### Minimum direct gap and electron affinity computed for a set of films with (11-20) faces that contain nitrogen

Computed values of the minimum direct gap and electron affinity are given for 7 films with (11-20) faces that contain nitrogen. We used PBEsol within CP2K. We used structures relaxed previously with PBE.

\begin{tabular}{lrrrr}
\hline
crystal & crystal structure & film & minimum direct gap (eV) & electron affinity (eV) \\
\hline
AlN(11-20) & wurtzite & 6.3 Å & 2.70 & 3.3 \\
ScAlGaN3(11-20) & P3m1 & 9.2 Å & 1.11 & 3.4 \\
Al3GaPN3(11-20) & P3m1 & 6.6 Å & 1.44 & 3.6 \\
AlIn4Sb3N2(11-20) & R3m & 4.1 Å & 1.04 & 3.9 \\
Ga3AlN4(11-20) & P3m1 & 8.0 Å & 1.74 & 4.1 \\
In3SbAsN(11-20) & P3m1 & 8.3 Å & 0.36 & 4.5 \\
ZnGeN2(11-20) & P3m1 & 4.8 Å & 0.44 & 5.2 \\
\hline
\end{tabular}

In most cases, the crystals with a larger minimum direct gap have a smaller electron affinity. Ga3AlN4(11-20) and ScAlGaN3(11-20) form an exception. Ga3AlN4(11-20) leads in minimum direct gap, with 1.74 eV against 1.11 eV. Its electron affinity is larger nonetheless, with 4.1 eV against 3.4 eV. Among these crystals, the minimum direct gap is largest for AlN(11-20) (2.70 eV). It is smallest for In3SbAsN(11-20) (0.36 eV).